**Computed density of states near the Fermi level and maximum atomic spin moment in point defects in crystals that contain silicon**

For this exercise I calculated the density of states near the Fermi level and maximum atomic spin moment of 9 point defects in crystals that contain silicon with r2SCAN, running VASP, and collected the results in the table below. I took crystal structures that had already been relaxed with PBEsol.

| crystal | crystal structure | defect | DOS within 0.4 eV of the Fermi level (states/eV per atom) | max. spin moment of an atom (μB) |
|---|---|---|---|---|
| SiGe3Sn4 | P3m1 | Mn-doped, +3% biaxial strain in the (0001) plane, cell of 32 atoms | 0.2 | 3.9 |
| WSiC2 | P3m1 | 25% Fe | 0.3 | 2.5 |
| ZrCoNiSi2 | I-4m2 | Ta-doped, cell of 25 atoms | 0.4 | 0.8 |
| ThPt2Si2 | Immm | 25% Fe, −1.2% biaxial strain in the (100) plane | 0.5 | 2.0 |
| HfTi2NiSi4 | Pm | 25% Mn | 0.5 | 3.0 |
| CoSi | CsCl type | 3.12% In | 0.5 | 0.9 |
| Fe11Si5 | Pm-3m | Ni-doped, cell of 32 atoms | 0.6 | 2.8 |
| UOs2Si2 | I4/mmm | Os vacancy, cell of 29 atoms | 0.6 | 2.1 |
| EuAl2Si2 | P-3m1 | 16.7% Bi | 1.1 | 6.5 |

The largest maximum atomic spin moment in the table belongs to EuAl2Si2 with 16.7% Bi (6.5 μB), the smallest to Ta-doped ZrCoNiSi2 (0.8 μB). I find no clear connection between maximum atomic spin moment and density of states near the Fermi level among these crystals.